The table below lists minimum optical phonon frequency, formation energy and mean nearest-neighbour distance for 18 crystals of space group Fm-3m, all calculated with MACE-MPA-0 in MACE 0.3.16.

```
crystal     min. optical phonon at Γ (cm⁻¹)  formation energy (eV/atom)  mean nearest-neighbour distance (Å)
W3Mo                                 172.90                       0.004                                2.746
Ni7Ru                                113.15                       0.077                                2.525
Fe2Co21B6                            112.98                      −0.174                                2.113
Mg7Mn                                104.18                       0.102                                3.119
Li6ZnCl8                              91.35                      −1.772                                2.541
K2TaBiO6                              88.86                      −2.027                                2.205
AlRu3                                 73.33                      −0.044                                2.625
Mn8CN                                 46.00                      −0.142                                2.021
K2TaI6                               −28.75                      −1.050                                3.083
Tl2TeI6                              −36.35                      −0.505                                3.221
Sr2MgReSe6                           −71.22                      −0.838                                2.725
Ba2AlOsSe6                           −95.66                      −0.820                                2.736
KNb2BiO6                            −132.16                      −2.203                                2.209
Ba2AlOsS6                           −133.36                      −0.953                                2.593
PaBa2SmO6                           −152.37                      −3.438                                2.391
Sr2ZrHfO6                           −171.41                      −3.437                                2.248
ZrSn2PbO6                           −231.90                      −1.637                                2.270
La2ScBiO6                           −287.98                      −2.590                                2.245
```

Formation energy and minimum optical phonon frequency tend to go up together here: where the formation energy is higher, the minimum optical phonon frequency is mostly higher as well. Ba2AlOsSe6 and K2TaBiO6 don't fit this. The formation energy of Ba2AlOsSe6 is higher (−0.820 eV/atom vs. −2.027 eV/atom), but its minimum optical phonon frequency of −95.66 cm⁻¹ is lower than the 88.86 cm⁻¹ of K2TaBiO6. Reading the phonon frequencies: a negative entry marks an imaginary mode, and that tells us the structure is not stable in this form.